**Bismuth-doped crystals: maximum atomic spin moment, change in volume per atom and maximum gap near the Fermi level**

None of the values in this table are measured. The maximum atomic spin moment, change in volume per atom and maximum gap near the Fermi level of these 6 bismuth-doped crystals come from PBEsol calculations carried out in the unnamed plane-wave code.

| crystal | crystal structure | defect | max. spin moment of an atom (μB) | change in volume (%) | max. gap near the Fermi level (eV) |
|---|---|---|---|---|---|
| BaTe | rock salt | Bi-doped, cell of 32 atoms | 0.39 | 0.3 | 1.0 |
| SnSiO4 | C222_1 | Bi-doped, cell of 24 atoms | 0.22 | 2.7 | 1.8 |
| MnCd3Te4 | Pmm2 | Bi-doped, cell of 32 atoms | 4.10 | 0.1 | 0.4 |
| CaF2 | fluorite | Bi-doped, cell of 24 atoms | 0.30 | 4.2 | 5.5 |
| Cs4CdAsP | R3m | Bi-doped, cell of 28 atoms | 0.11 | −0.3 | 0.3 |
| MgSe | wurtzite | Bi-doped, cell of 72 atoms | 0.30 | 0.9 | 1.3 |

Of all the crystals listed, Bi-doped CaF2 has the largest change in volume per atom (4.2 %) and Bi-doped Cs4CdAsP the smallest (−0.3 %). There is no crystal that breaks the pattern: the order by maximum gap near the Fermi level is the order by change in volume per atom.